A table of maximum gap near the Fermi level and substitution energy for point defects in crystals that contain oxygen

Using PBE in VASP 6.6.1, we obtained the maximum gap near the Fermi level and substitution energy of 16 point defects in crystals that contain oxygen. The table shows them.

```
crystal    crystal structure                                                             defect  max. gap near the Fermi level (eV)  substitution energy (eV)
AlBO3                   R-3c                                         Zn-doped, cell of 40 atoms                                 5.2                       6.3
MgRh2O4               spinel                                         Au-doped, cell of 56 atoms                                 0.5                       5.9
Sc2Si2O7                C2/m                                         In-doped, cell of 33 atoms                                 4.1                       5.1
ZnAl2O4               spinel                                         Co-doped, cell of 28 atoms                                 1.4                       4.9
MgZnAl4O8                 Cm                                         Sn-doped, cell of 28 atoms                                 2.0                       4.6
AlAuO2              P6_3/mmc                                         Zn-doped, cell of 32 atoms                                 0.8                       4.5
AlGa3O6                   Cm                                          N-doped, cell of 30 atoms                                 1.5                       4.3
MgSiO3                   R32                                         Sn-doped, cell of 40 atoms                                 3.9                       3.4
LaClO                 P4/nmm                                          S-doped, cell of 24 atoms                                 3.1                       3.0
ScAlIn2O6                 R3                                         Ga-doped, cell of 40 atoms                                 2.4                       2.9
NaLaSeO                  R3m                                         As-doped, cell of 52 atoms                                 1.5                       2.8
ScInO3                   R3c                                         Pb-doped, cell of 40 atoms                                 1.4                       2.2
MgZnO2                P4/mmm  In-doped, +3% biaxial strain in the (001) plane, cell of 32 atoms                                 0.9                       1.4
LiCuO                 I4/mmm                                         Na-doped, cell of 36 atoms                                 1.5                       1.0
RbNaH2O2                  Pm                                         Cs-doped, cell of 36 atoms                                 2.5                       0.1
HfGe2SnO8                I-4                                         Al-doped, cell of 48 atoms                                 2.2                      -1.4
```

Here, knowing the maximum gap near the Fermi level says little about the substitution energy. The substitution energy is highest for Zn-doped AlBO3, at 6.3 eV, and lowest for Al-doped HfGe2SnO8, at -1.4 eV. The mean substitution energy is 4.6 eV among the 6 crystals that contain aluminium and 2.4 eV among the remaining ones.

The energies are for neutral defects. Atoms are taken from or given to the pure elements.